Below are 7 crystals of space group Fm-3m with their net spin moment per atom and minimum optical phonon frequency. All values were calculated with PBEsol using VASP.

```
crystal    net moment per atom (μB)  min. optical phonon at Γ (cm⁻¹)
Ca2NiWO6                        0.2                             -221
NaCeTi2O6                       0.1                             -210
Na2MnF6                         0.3                             -110
Na2OsBr6                        0.2                              -68
Fe3Sn                           1.5                              176
AlFe3                           1.4                              216
NbFe3                           1.3                              233
```

There is a general tendency here: the net spin moment per atom is mostly larger where the minimum optical phonon frequency is higher. Not every pair fits. The minimum optical phonon frequency of NbFe3 is higher than that of Fe3Sn (233 cm⁻¹ against 176 cm⁻¹), and still the net spin moment per atom of NbFe3 is smaller (1.3 μB against 1.5 μB).

Imaginary phonon frequencies are written as negative values below. Their presence means this form of the structure isn't stable.